Calculated density of states near the Fermi level, defect formation energy and outward shift of the neighbours of point defects in crystals that contain germanium

Values of density of states near the Fermi level, defect formation energy and outward shift of the neighbours are given for 9 point defects in crystals that contain germanium. All were obtained from rev-vdW-DF2 calculations performed with CP2K 2026.2.

| crystal | crystal structure | defect | DOS within 0.4 eV of the Fermi level (states/eV per atom) | defect formation energy (eV) | mean outward shift of neighbours (Å) |
|---|---|---|---|---|---|
| Si5Ge2SnC4 | Cm | Ge vacancy (next to 4 Si), cell of 23 atoms | 0.14 | 0.229 | -0.280 |
| Si2Ge5C | P3m1 | Ge vacancy (site 3 of 5), cell of 31 atoms | 0.18 | 2.382 | 0.257 |
| W4Si5Ge3 | Amm2 | W vacancy (next to 6 Ge and 4 Si), cell of 23 atoms | 0.26 | 2.189 | -0.040 |
| NbW2Si5Ge | Cm | Ge-on-W antisite (next to 2 Ge and 8 Si), cell of 27 atoms | 0.27 | 4.067 | 0.104 |
| Ge | R-3 | Ge vacancy (site 1 of 2), cell of 31 atoms | 0.27 | 1.110 | -0.104 |
| GeSn | P3m1 | Ge vacancy (next to 3 Ge and 1 Sn), cell of 31 atoms | 0.28 | 0.617 | -0.533 |
| SiGeSn2 | P3m1 | Sn vacancy (next to 1 Ge and 3 Sn), cell of 31 atoms | 0.29 | 0.537 | -0.579 |
| LaAlGe | P-6m2 | Al vacancy, cell of 23 atoms | 0.41 | 0.574 | -0.162 |
| PtGeSb2Te5 | P3m1 | Sb vacancy (site 2 of 2), cell of 35 atoms | 0.48 | -0.518 | -0.116 |

In general, the outward shift of the neighbours is larger where the defect formation energy is higher. Although the Ge vacancy in GeSn has a higher defect formation energy than the Sb vacancy in PtGeSb2Te5 (0.617 eV and -0.518 eV), its outward shift of the neighbours of -0.533 Å is smaller than the -0.116 Å of the Sb vacancy in PtGeSb2Te5. Averaged over the 3 crystals that contain tin, the outward shift of the neighbours is -0.464 Å. Over the other crystals it is -0.010 Å. The outward shift of the neighbours ranges from -0.579 Å for the Sn vacancy in SiGeSn2 to 0.257 Å for the Ge vacancy in Si2Ge5C. All defects are neutral, and their energies refer to atoms exchanged with the pure elements.